**Screening of crystals of space group Pm-3m that contain carbon by Young's modulus and lattice parameter a**

Here are 14 crystals of space group Pm-3m that contain carbon with their Young's modulus and lattice parameter a. Every value was computed with PBE, and the runs were done in VASP 6.6.1.

```
crystal  Young's modulus (GPa)  a (Å)
Sc3TlC                   191.7   4.56
Sc3AlC                   196.4   4.51
Hf4CN3                   429.0   4.56
Sc3GaC                   200.3   4.48
La3AlC                    86.8   5.20
HfTa3C4                  536.9   4.51
Ti3AuC                   274.2   4.18
Ta4C                      88.7   4.33
V4CN3                    435.6   4.13
Ti4C3N                   466.6   4.31
Sc3InC                   192.5   4.56
Sc3CdC                   122.4   4.57
Zr4CN3                   392.3   4.62
HgPd3C                    70.3   4.20
```

We see no clear connection between the Young's modulus and the lattice parameter a across these crystals.